**Computed elastic constant C13 and Debye temperature for crystals that contain aluminium**

Below are the calculated elastic constant C13 and Debye temperature of 6 crystals that contain aluminium. All values come from PET-MAD-S 1.6 calculations in UPET 0.3.1.

```
crystal             C13 (GPa)  elastic Debye temperature (K)
Zn2AlAgSe4 (I-42m)      48.69                          245.6
Al3In2As2P3 (R3m)       35.15                          352.8
AlGa2AsP2 (P3m1)        34.69                          403.6
AlGa3P4 (P-4m2)         56.80                          441.0
Al4CuMo (I4/mmm)        50.16                          452.7
TiAlN2 (R3m)           112.39                          770.9
```

The elastic constant C13 and the Debye temperature tend to rise together: a higher elastic constant C13 usually comes with a higher Debye temperature. The tendency fails for Zn2AlAgSe4 and AlGa2AsP2. Although Zn2AlAgSe4 has the higher elastic constant C13, 48.69 GPa against 34.69 GPa, its Debye temperature of 245.6 K is lower than the 403.6 K of AlGa2AsP2. Among these crystals, the Debye temperature is highest for TiAlN2, at 770.9 K, and lowest for Zn2AlAgSe4, at 245.6 K.